**Data on elastic constant C44, Young's modulus, lattice parameter a and density for crystals of space group P3m1 that contain germanium**

Calculations with PBEsol in the unnamed plane-wave code gave the elastic constant C44, Young's modulus, lattice parameter a and density shown here for 12 crystals of space group P3m1 that contain germanium.

```
crystal	C44 (GPa)	Young's modulus (GPa)	a (Å)	density (g/cm³)
InAuPdGe	50	37	3.8840	10.644
Ge2Pb3C	20	52	4.2071	7.956
TiMoGe	43	71	3.1093	7.429
GeC	131	359	3.2237	5.915
Ge2Sn3C	31	85	4.0619	5.885
Ge2Sn	30	82	4.2251	5.470
Ge7C	45	122	3.8282	5.388
SiGe11	39	116	3.9814	5.080
SiGe7	42	121	3.9793	4.975
Si2Ge3C	49	120	3.6729	4.419
MgGeN2	54	182	3.2093	4.330
Si7GeC8	153	424	3.0966	3.603
```

Crystals with a higher elastic constant C44 tend to have a smaller lattice parameter a. An exception is InAuPdGe: its elastic constant C44 is higher than that of TiMoGe (50 GPa against 43 GPa), but its lattice parameter a is larger (3.8840 Å against 3.1093 Å).